Values of band gap, density and mean nearest-neighbour distance for 6 crystals that contain oxygen are given below. They were computed with VASP using HSE06+D3(BJ).

| crystal | structure | band gap (eV) | density (g/cm³) | mean nearest-neighbour distance (Å) |
|---|---|---|---|---|
| WO2 | R3m | 1.6 | 10.9 | 2.02 |
| MoO2 | R3m | 1.1 | 6.6 | 2.01 |
| CrO2 | R3m | 0.7 | 5.0 | 1.87 |
| AgCNO | P2_1/m | 4.5 | 4.2 | 1.42 |
| TiO2 | R3m | 1.9 | 4.1 | 1.98 |
| SiO2 | CdI2 type | 8.6 | 3.7 | 1.78 |

Mean nearest-neighbour distance and density tend to rise together across the table. TiO2 departs from the tendency relative to CrO2: mean nearest-neighbour distance 1.98 Å against 1.87 Å, density 4.1 g/cm³ against 5.0 g/cm³. Its density is thus lower although its mean nearest-neighbour distance is larger. Of all entries, WO2 has the largest mean nearest-neighbour distance, at 2.02 Å, and AgCNO the smallest, at 1.42 Å.